## Computed density of states near the Fermi level and Fermi velocity of crystals of space group P2/m

This table holds calculated values, not measured ones: the density of states near the Fermi level and Fermi velocity of 11 crystals of space group P2/m, obtained with PBEsol in VASP 6.6.1. The column for mean atomic mass needs no calculation. It follows from the formula of each crystal.

| crystal | DOS within 0.2 eV of the Fermi level (states/eV per atom) | mean Fermi velocity (×10⁵ m/s) | mean atomic mass (u) |
|---|---|---|---|
| CoNi2Cu | 1.314 | 2.37 | 60 |
| TaW3 | 0.348 | 7.79 | 183 |
| TaNb2Re | 0.676 | 5.78 | 138 |
| AlCu2Pt | 0.332 | 6.62 | 87 |
| ZrTaW2 | 1.084 | 4.42 | 160 |
| FeNi2Pt | 1.061 | 2.81 | 92 |
| FeCoNiPd | 0.922 | 3.19 | 70 |
| Ta3V | 1.457 | 3.75 | 148 |
| CoNiPt2 | 1.250 | 2.98 | 127 |
| MnNiPdPt | 0.772 | 3.84 | 104 |
| AgAuRh2 | 1.360 | 3.21 | 128 |

Of all the crystals here, TaW3 has the highest Fermi velocity (7.79 ×10⁵ m/s), while CoNi2Cu has the lowest (2.37 ×10⁵ m/s). A higher density of states near the Fermi level usually goes with a lower Fermi velocity here. The tendency does not hold for Ta3V and FeNi2Pt. The density of states near the Fermi level of Ta3V is 1.457 states/eV per atom and that of FeNi2Pt is 1.061 states/eV per atom, but the Fermi velocity of Ta3V, 3.75 ×10⁵ m/s, is higher than the 2.81 ×10⁵ m/s of FeNi2Pt. The mean Fermi velocity is 3.04 ×10⁵ m/s for the 5 crystals that contain nickel and 5.26 ×10⁵ m/s for all other crystals here.